## Computed maximum shift of a host atom and defect formation energy for nitrogen vacancies

This table collects r2SCAN results for the maximum shift of a host atom and defect formation energy of 13 nitrogen vacancies. I performed the calculations with VASP 6.6.1.

```
crystal     crystal structure                                                    defect  max. shift of a host atom (Å)  defect formation energy (eV)
BN                          –                        N vacancy, sheet, cell of 31 atoms                          0.102                           8.2
Sc3ZrN4                 Pm-3m       N vacancy (next to 4 Sc and 2 Zr), cell of 31 atoms                          0.097                           4.5
GaBN2                    P3m1        N vacancy (next to 3 B and 1 Ga), cell of 35 atoms                          0.429                           4.2
Ti3AlN4                 P-43m                               N vacancy, cell of 31 atoms                          0.121                           4.0
Zr2HfTiN4                Pmm2                 N vacancy (site 2 of 4), cell of 31 atoms                          0.073                           3.7
ZrHf4N5                  I4/m       N vacancy (next to 5 Hf and 1 Zr), cell of 29 atoms                          0.044                           3.6
Al2Ga2InN5                R3m       N vacancy (next to 3 Ga and 1 In), cell of 29 atoms                          0.240                           3.6
Hf8N5                   P-4m2                 N vacancy (site 4 of 4), cell of 25 atoms                          0.060                           3.5
ZrSi4GeN8                 I-4                N vacancy (next to 2 Si), cell of 27 atoms                          0.321                           3.4
ZrTi2N3                 P-3m1       N vacancy (next to 3 Ti and 3 Zr), cell of 23 atoms                          0.072                           3.4
Sc2AlInN4                Pmm2                 N vacancy (site 1 of 4), cell of 31 atoms                          0.368                           3.0
YSc2In3N6                  Cm  N vacancy (next to 3 In, 2 Sc and 1 Y), cell of 23 atoms                          0.122                           3.0
AlIn2N3                  P3m1                 N vacancy (site 2 of 6), cell of 35 atoms                          0.147                           1.7
```

Within this table, the maximum shift of a host atom and the defect formation energy appear to be unrelated. At the upper end of the maximum shift of a host atom values lies the N vacancy in GaBN2 with 0.429 Å. At the lower end lies the N vacancy in ZrHf4N5 with 0.044 Å. All defects are neutral, and their energies refer to atoms exchanged with the pure elements.